## Elastic constant C12 and entropy at 298 K: calculated values for crystals of the Cu3Au type that contain lead

This table gives calculated values of the elastic constant C12 and entropy at 298 K for 7 crystals of the Cu3Au type that contain lead, obtained with PET-OMAD-S in UPET 0.3.1.

```json
[
  {"crystal": "Pt3Pb", "C12 (GPa)": 162.1, "entropy at 298 K (J/(K·mol of atoms))": 46.27},
  {"crystal": "Ni3Pb", "C12 (GPa)": 129.9, "entropy at 298 K (J/(K·mol of atoms))": 35.73},
  {"crystal": "Pd3Pb", "C12 (GPa)": 115.6, "entropy at 298 K (J/(K·mol of atoms))": 41.42},
  {"crystal": "YPb3", "C12 (GPa)": 52.5, "entropy at 298 K (J/(K·mol of atoms))": 54.22},
  {"crystal": "LaPb3", "C12 (GPa)": 42.8, "entropy at 298 K (J/(K·mol of atoms))": 57.57},
  {"crystal": "CaPb3", "C12 (GPa)": 34.6, "entropy at 298 K (J/(K·mol of atoms))": 52.97},
  {"crystal": "NaPb3", "C12 (GPa)": 27.6, "entropy at 298 K (J/(K·mol of atoms))": 55.05}
]
```

The elastic constant C12 ranges from 27.6 GPa for NaPb3 to 162.1 GPa for Pt3Pb. Crystals with a higher elastic constant C12 tend to have a lower entropy at 298 K. Pt3Pb and Ni3Pb run against this tendency. Although the elastic constant C12 of Pt3Pb is higher, 162.1 GPa as against 129.9 GPa, its entropy at 298 K (46.27 J/(K·mol of atoms)) is higher than that of Ni3Pb (35.73 J/(K·mol of atoms)). Replacing one element by the element below it in the same group does not shift the elastic constant C12 in a fixed direction: Ni3Pb 129.9 GPa, Pd3Pb 115.6 GPa, Pt3Pb 162.1 GPa.